## Comparing crystals of space group P6_3/m by elastic constant C11, volume per atom and density

Below you will find 8 crystals of space group P6_3/m. Their elastic constant C11, volume per atom and density were calculated with PBE, and the unnamed code was the program used.

```
crystal  C11 (GPa)  volume per atom (Å³)  density (g/cm³)
Sn3Sb4       17.89                40.031            4.997
Ge3Sb4       33.49                34.560            4.839
Sn3P4        55.16                30.247            3.765
Sc3Ru2      132.41                19.944            5.612
Hf3Ru2      184.38                19.894           12.313
Sr3GaN3     106.67                19.514            4.554
Sr3AlN3      89.27                19.506            4.036
Ge3N4       281.40                12.731            5.104
```

A quick scan shows that the elastic constant C11 ranges from 17.89 GPa for Sn3Sb4 up to 281.40 GPa for Ge3N4. Next, compare volume per atom and elastic constant C11. In this table, a larger volume per atom usually goes along with a lower elastic constant C11.

Not every pair follows it. Compare Sc3Ru2 and Sr3AlN3: the volume per atom of Sc3Ru2 is 19.944 Å³, that of Sr3AlN3 is 19.506 Å³, but for the elastic constant C11 we find 132.41 GPa for Sc3Ru2 and 89.27 GPa for Sr3AlN3, so the elastic constant C11 of Sc3Ru2 is higher. Of the crystals listed, 3 contain nitrogen. Their mean elastic constant C11 is 159.11 GPa, while the others have a mean of 84.67 GPa.